Using Quantum ESPRESSO at the PBEsol level, we obtained the substitution energy, maximum atomic spin moment and change in volume per atom of 9 point defects in crystals that contain oxygen, as listed below.

| crystal | crystal structure | defect | substitution energy (eV) | max. spin moment of an atom (μB) | change in volume (%) |
|---|---|---|---|---|---|
| SrLaGaO4 | I4mm | Pb-doped, cell of 35 atoms | 4.923 | 0.16 | 6.324 |
| CaSiSnO5 | C2/c | Ga-doped, cell of 32 atoms | 5.477 | 0.16 | 2.180 |
| BaZrP2O8 | P-3m1 | Ge-doped, cell of 36 atoms | 5.268 | 0.41 | 1.613 |
| VO2 | P4_2/mnm | N-doped, cell of 24 atoms | 3.124 | 0.73 | 0.143 |
| ZnCdO2 | P3m1 | Cu-doped, −2.4% biaxial strain in the (0001) plane, cell of 36 atoms | 2.591 | 0.56 | −0.053 |
| Na3ClO | Pm-3m | S-doped, cell of 40 atoms | 2.519 | 0.19 | −0.166 |
| ScAlO3 | R3 | Mn-doped, cell of 40 atoms | 5.065 | 3.10 | −0.482 |
| Cu2O | Pn-3m | Ni-doped, cell of 24 atoms | 0.521 | 0.42 | −1.101 |
| Hf2GeO6 | C222 | B-doped, cell of 36 atoms | 0.516 | 0.15 | −5.169 |

Among the crystals listed, the largest change in volume per atom is found for Pb-doped SrLaGaO4, at 6.324 %, while B-doped Hf2GeO6 has the smallest, at −5.169 %. Crystals with a higher substitution energy tend to have a larger change in volume per atom as well. One departure from this trend involves Ge-doped BaZrP2O8 and Pb-doped SrLaGaO4: although the substitution energy of Ge-doped BaZrP2O8 is higher (5.268 eV versus 4.923 eV), its change in volume per atom, 1.613 %, is smaller than that of Pb-doped SrLaGaO4, 6.324 %. A further exception is Mn-doped ScAlO3 compared with N-doped VO2: its substitution energy is higher (5.065 eV against 3.124 eV), yet its change in volume per atom is smaller (−0.482 % against 0.143 %).

All defects considered are neutral. Their energies are given for atoms exchanged with the pure elements.